The following table contains calculated values: the elastic constant C12 and transverse speed of sound of 13 crystals that contain tantalum, obtained with MACE-MPA-0 in MACE 0.3.16.

```
crystal	structure	C12 (GPa)	transverse speed of sound (km/s)
BaSrTaSnO6	P4/mmm	51.27	3.096
Ba2TaFeO6	P4/mmm	95.58	3.344
Hf3Ta3Al2C4	P3m1	112.06	3.205
TaAlO4	I4_1/amd	115.92	3.216
HfTaVC2	R3m	118.96	2.883
Ba2TaAlO6	Fm-3m	119.74	3.560
TiTaMo2	P4mm	137.92	2.495
Ta2ZnO6	P4_2/mnm	142.07	3.206
Ta2Ni3	P4/nmm	159.39	2.426
TaFe3	Fm-3m	163.56	2.612
TiTaO4	P-42_1m	180.51	3.301
TaCrN	P4/nmm	231.41	3.162
Ta2Nb3CN4	P3m1	262.66	3.670
```

In this table, the elastic constant C12 and the transverse speed of sound show no clear relation. Of the crystals in the table, 6 contain oxygen. Their mean transverse speed of sound is 3.287 km/s, and that of the others 2.922 km/s.